## Computed band gap and ionisation energy of films that contain oxygen

SCAN calculations with VASP were performed for 10 films that contain oxygen, and the resulting band gap and ionisation energy are given in the table. Prior to these calculations, all structures were relaxed with PBEsol.

| crystal | crystal structure | film | band gap (eV) | ionisation energy (eV) |
|---|---|---|---|---|
| TaAlSeO3(001) | – | 10 Å, Se at the surface | 1.4 | 6.3 |
| MnWO4(001) | P2/c | 10.0 Å | 1.5 | 5.7 |
| Ta2O5(010) | Cmmm | 6.5 Å | 2.3 | 5.9 |
| Pt3S2O(101) | – | 9 Å, O at the surface | 0.5 | 5.4 |
| LiIO3(10-10) | P6_3 | 14.0 Å | 4.0 | 6.8 |
| GaPO4(100) | I-4 | 9.9 Å | 3.7 | 8.9 |
| TiO2(001) | Pnma | 9.0 Å | 3.0 | 6.9 |
| Bi2SO2(100) | I4/mmm | 7.6 Å | 1.8 | 5.2 |
| Ga2CuAgO4(11-20) | P-6m2 | 4.5 Å | 0.6 | 4.7 |
| PbSO3(010) | P2_1/m | 10.6 Å | 3.4 | 6.5 |

- The upper end of the band gap range is occupied by LiIO3(10-10) (4.0 eV) and the lower end by Pt3S2O(101) (0.5 eV).
- A broad positive correlation between ionisation energy and band gap is observed, with a higher ionisation energy mostly going together with a larger band gap.
- An exception is provided by TaAlSeO3(001) and Bi2SO2(100): TaAlSeO3(001) has the higher ionisation energy (6.3 eV against 5.2 eV), yet its band gap is smaller (1.4 eV against 1.8 eV).